Calculated formation energy, density and volume per atom of crystals of space group Cm

Calculations with LDA in VASP 6.6.1 provided the formation energy, density and volume per atom of the 9 crystals of space group Cm in the table. The mean atomic mass in the table is determined by the composition alone and is not an output of the calculations. Measured volumes are generally slightly larger than those from LDA, and measured densities slightly lower.

| crystal | formation energy (eV/atom) | density (g/cm³) | volume per atom (Å³) | mean atomic mass (u) |
|---|---|---|---|---|
| Mg6Te3SeS2 | -1.1082 | 3.4 | 27.30 | 55.98 |
| ZnCd3S4 | -0.7167 | 4.9 | 22.62 | 66.36 |
| Ti3WO8 | -3.1317 | 5.7 | 11.04 | 37.95 |
| SiGePb | 0.2788 | 6.4 | 26.72 | 102.64 |
| Ge2Sb2Te5 | -0.0559 | 6.5 | 29.35 | 114.09 |
| HfTi2WO8 | -3.2114 | 6.5 | 12.42 | 48.84 |
| SiSnPbC | 0.5599 | 7.1 | 21.45 | 91.50 |
| CrPdSeO | -0.7566 | 7.8 | 13.49 | 63.35 |
| Al4Ni8Bi3Sb | -0.2557 | 9.4 | 14.68 | 82.89 |

Crystals with a higher formation energy tend to have a higher mean atomic mass, although not without exception. SiSnPbC and Ge2Sb2Te5 do not follow this trend. SiSnPbC has the higher formation energy (0.5599 eV/atom against -0.0559 eV/atom), but its mean atomic mass is lower (91.50 u against 114.09 u).

Averaged over the 3 crystals that contain oxygen, the formation energy is -2.3666 eV/atom, while the other crystals give a mean of -0.2163 eV/atom. The highest formation energy in the table is found for SiSnPbC, with 0.5599 eV/atom. The lowest formation energy is that of HfTi2WO8, with -3.2114 eV/atom.